For 15 crystals that contain cobalt we collect here the maximum atomic spin moment and c-axis product of resistivity and mean free path, obtained from calculations with PBE in VASP.

```json
[
  {"crystal": "Co2AgIr", "structure": "P3m1", "max. spin moment of an atom (μB)": 1.750, "c-axis product of resistivity and mean free path (×10⁻¹⁶ Ω m²)": 16.60},
  {"crystal": "AlCoNiPt", "structure": "P4mm", "max. spin moment of an atom (μB)": 1.276, "c-axis product of resistivity and mean free path (×10⁻¹⁶ Ω m²)": 12.42},
  {"crystal": "Co2NiPt", "structure": "P4/mmm", "max. spin moment of an atom (μB)": 1.806, "c-axis product of resistivity and mean free path (×10⁻¹⁶ Ω m²)": 6.10},
  {"crystal": "Ti2AlCo", "structure": "R3m", "max. spin moment of an atom (μB)": 0.354, "c-axis product of resistivity and mean free path (×10⁻¹⁶ Ω m²)": 19.22},
  {"crystal": "FeCoPt2", "structure": "I-4m2", "max. spin moment of an atom (μB)": 2.957, "c-axis product of resistivity and mean free path (×10⁻¹⁶ Ω m²)": 8.17},
  {"crystal": "AlCo2Cu", "structure": "P3m1", "max. spin moment of an atom (μB)": 1.723, "c-axis product of resistivity and mean free path (×10⁻¹⁶ Ω m²)": 10.64},
  {"crystal": "Al3Co2Rh", "structure": "P4/mmm", "max. spin moment of an atom (μB)": 0.208, "c-axis product of resistivity and mean free path (×10⁻¹⁶ Ω m²)": 30.29},
  {"crystal": "TiCoCuRu", "structure": "P4mm", "max. spin moment of an atom (μB)": 1.097, "c-axis product of resistivity and mean free path (×10⁻¹⁶ Ω m²)": 7.91},
  {"crystal": "AlCoCu2", "structure": "R3m", "max. spin moment of an atom (μB)": 1.157, "c-axis product of resistivity and mean free path (×10⁻¹⁶ Ω m²)": 12.14},
  {"crystal": "TiGaCoNi", "structure": "P4mm", "max. spin moment of an atom (μB)": 0.769, "c-axis product of resistivity and mean free path (×10⁻¹⁶ Ω m²)": 19.76},
  {"crystal": "Co3Rh", "structure": "P-6m2", "max. spin moment of an atom (μB)": 1.782, "c-axis product of resistivity and mean free path (×10⁻¹⁶ Ω m²)": 6.87},
  {"crystal": "MnFe2Co", "structure": "P3m1", "max. spin moment of an atom (μB)": 1.271, "c-axis product of resistivity and mean free path (×10⁻¹⁶ Ω m²)": 7.44},
  {"crystal": "CoNiSi", "structure": "P3m1", "max. spin moment of an atom (μB)": 0.127, "c-axis product of resistivity and mean free path (×10⁻¹⁶ Ω m²)": 18.11},
  {"crystal": "Fe2CoNi", "structure": "P4mm", "max. spin moment of an atom (μB)": 2.504, "c-axis product of resistivity and mean free path (×10⁻¹⁶ Ω m²)": 8.05},
  {"crystal": "Co2NiRh", "structure": "P3m1", "max. spin moment of an atom (μB)": 1.773, "c-axis product of resistivity and mean free path (×10⁻¹⁶ Ω m²)": 9.89}
]
```

In this set, no crystal exceeds Al3Co2Rh in c-axis product of resistivity and mean free path (30.29 ×10⁻¹⁶ Ω m²), and none falls below Co2NiPt (6.10 ×10⁻¹⁶ Ω m²). Crystals with a larger maximum atomic spin moment mostly show a smaller c-axis product of resistivity and mean free path, even if a few do not follow this pattern. Compare Co2AgIr with TiCoCuRu. Although Co2AgIr has the larger maximum atomic spin moment (1.750 μB versus 1.097 μB), its c-axis product of resistivity and mean free path of 16.60 ×10⁻¹⁶ Ω m² is larger than that of TiCoCuRu, which is 7.91 ×10⁻¹⁶ Ω m². For the 3 crystals that contain iron, the c-axis product of resistivity and mean free path averages 7.89 ×10⁻¹⁶ Ω m². The other crystals in the table average 14.16 ×10⁻¹⁶ Ω m².

Calculations of this kind do not tell us whether all of these crystals can be made, and some of them exist only on paper.